Results for point defects in crystals that contain arsenic: maximum gap near the Fermi level, distance to the site's neighbours and change in volume per atom

The table lists the maximum gap near the Fermi level, distance to the site's neighbours and change in volume per atom of 9 point defects in crystals that contain arsenic, calculated with PBE+D3(BJ) in GPAW 26.7.0.

| crystal | crystal structure | defect | max. gap near the Fermi level (eV) | mean distance to neighbours (Å) | change in volume (%) |
|---|---|---|---|---|---|
| Al3Sb2As | P3m1 | 25% Si | 0.24 | 2.49 | -4.190 |
| AlAsSe2S2 | P-4 | Si-doped, cell of 24 atoms | 1.13 | 2.23 | -2.808 |
| As2S3 | C2/m | Si-doped, cell of 30 atoms | 0.81 | 2.34 | -0.941 |
| As2Se3 | C2/m | S-doped, cell of 30 atoms | 0.59 | 2.51 | -0.625 |
| AlInAsP | Pmm2 | 25% S | 0.38 | 2.54 | -0.529 |
| As4P3Cl3 | Pc | S-doped, cell of 40 atoms | 0.43 | 2.52 | -0.085 |
| SbAsF6 | Pm | Si-doped, cell of 32 atoms | 1.75 | 1.63 | 0.242 |
| Al2AsP | P-4m2 | Ge-doped, cell of 32 atoms | 0.92 | 2.44 | 0.361 |
| TiAsCl | P3m1 | Sc-doped, −1% biaxial strain in the (0001) plane, cell of 27 atoms | 0.21 | 2.58 | 1.121 |

The maximum gap near the Fermi level was largest for Si-doped SbAsF6 (1.75 eV) and smallest for Sc-doped TiAsCl (0.21 eV). The distance to the site's neighbours tended to be smaller where the maximum gap near the Fermi level was larger, with some exceptions. For S-doped As4P3Cl3 and Al3Sb2As with 25% Si, the relation was reversed: S-doped As4P3Cl3 had the larger maximum gap near the Fermi level (0.43 eV, compared with 0.24 eV), yet its distance to the site's neighbours (2.52 Å) was larger than that of Al3Sb2As with 25% Si (2.49 Å).